Computed values for crystals of space group I4/mmm: Poisson's ratio, volume per atom and shear modulus

Here we turn to 15 crystals of space group I4/mmm, whose Poisson's ratio, volume per atom and shear modulus were calculated with r2SCAN. All calculations were made in the unnamed plane-wave code, and the table below sets out the results.

\begin{tabular}{lrrr}
\hline
crystal & Poisson's ratio & volume per atom (Å³) & shear modulus (GPa) \\
\hline
K4IBr2Cl & 0.2769 & 32.7 & 9 \\
Ca2Sb & 0.1907 & 31.6 & 29 \\
Y2AlIn5 & 0.2883 & 23.7 & 30 \\
Y2Al5In & 0.1672 & 20.0 & 66 \\
ThOs2Ge2 & 0.2970 & 18.4 & 84 \\
Sc2Zn4FeGe2 & 0.2658 & 16.9 & 51 \\
Ba3Zr2O7 & 0.2708 & 16.1 & 70 \\
Nb2CuRu & 0.3985 & 15.2 & 46 \\
ReGe2 & 0.2800 & 14.8 & 96 \\
AlCd2Cu5 & 0.3347 & 13.9 & 45 \\
NbAl5Ni2 & 0.2316 & 13.8 & 97 \\
Hf2Nb2C3 & 0.2673 & 13.4 & 129 \\
V7Cu & 0.3866 & 13.0 & 47 \\
MnCo5Pt2 & 0.2893 & 12.6 & 95 \\
Cr2Al & 0.2591 & 12.4 & 115 \\
\hline
\end{tabular}

Of all the crystals in the table, K4IBr2Cl has the largest volume per atom, 32.7 Å³, and Cr2Al the smallest, 12.4 Å³. A higher shear modulus mostly goes together with a smaller volume per atom in this table, although some crystals depart from this. Compare ThOs2Ge2 with AlCd2Cu5. The shear modulus is 84 GPa for ThOs2Ge2 and 45 GPa for AlCd2Cu5, so that of ThOs2Ge2 is higher. Even so, the volume per atom of ThOs2Ge2, 18.4 Å³, is larger than that of AlCd2Cu5, 13.9 Å³. Another departure concerns ReGe2 and V7Cu. Although ReGe2 has the higher shear modulus of the two, 96 GPa as opposed to 47 GPa, it shows the larger volume per atom: 14.8 Å³ against 13.0 Å³ for V7Cu.